Ionisation energy, electron affinity and band gap of films that contain hydrogen

The following table collects calculated values of the ionisation energy, electron affinity and band gap for 16 films that contain hydrogen. Each value was obtained with HSE06@PBE, as implemented in GPAW 26.7.0. The geometries used here come from an earlier relaxation with PBEsol.

```
crystal            crystal structure                              film  ionisation energy (eV)  electron affinity (eV)  band gap (eV)
Sr2MgH6(10-10)                     –             9 Å, H at the surface                    3.47                   1.052          2.422
Si2Ge2H(010)                       –  13 Å, H-capped, H at the surface                    4.67                   3.626          1.045
Si3H(0001)                         –  10 Å, H-capped, H at the surface                    4.94                   3.457          1.488
Si4H(111)                          –  13 Å, H-capped, H at the surface                    5.10                   3.496          1.600
Na2HF(110)                    P4/mmm                             9.4 Å                    5.21                   0.686          4.522
BaPbH2Cl2(100)                     –            9 Å, Pb at the surface                    5.43                   2.517          2.913
Sr2MgH5I(10-10)                    –             9 Å, I at the surface                    5.73                   2.713          3.017
NaHS(100)                          –           11 Å, Na at the surface                    5.75                   1.654          4.101
Mg2OsH6(111)                   Fm-3m                             3.8 Å                    6.10                   1.043          5.061
Mg3H2I2Cl2(100)                    –             7 Å, I at the surface                    6.22                   2.849          3.375
Zr3Si3H2N6F4(010)                  –             7 Å, H at the surface                    6.39                   2.426          3.964
Na2AgH3S3(100)                     –           11 Å, Ag at the surface                    6.50                   3.584          2.914
BaCaH2Cl2(100)                     –            9 Å, Ca at the surface                    6.69                   1.539          5.149
AgHF2(11-20)                    R-3m                             3.7 Å                    8.00                   3.495          4.506
Li3Al3H2F10(110)                   –             9 Å, H at the surface                    8.64                   1.516          7.125
GaHO2(010)                      Pnma                             6.0 Å                    8.77                   4.041          4.729
```

The band gap ranges from 1.045 eV for Si2Ge2H(010) to 7.125 eV for Li3Al3H2F10(110). In general, the ionisation energy rises with the band gap, though not in every case.

The tendency does not hold for Na2HF(110) and Na2AgH3S3(100): Na2HF(110) has the larger band gap, 4.522 eV against 2.914 eV, but a lower ionisation energy, 5.21 eV against 6.50 eV. Mg2OsH6(111) and AgHF2(11-20) form a second exception. Mg2OsH6(111) has the larger band gap of the two, at 5.061 eV against 4.506 eV. Its ionisation energy, however, is lower than that of AgHF2(11-20), at 6.10 eV against 8.00 eV. With band gaps of 4.522 eV and 4.506 eV, Na2HF(110) and AgHF2(11-20) are close in band gap. In ionisation energy they are far apart, at 5.21 eV and 8.00 eV. The mean band gap is 2.024 eV for the 4 crystals that contain silicon. It is 4.153 eV for all other crystals in the table.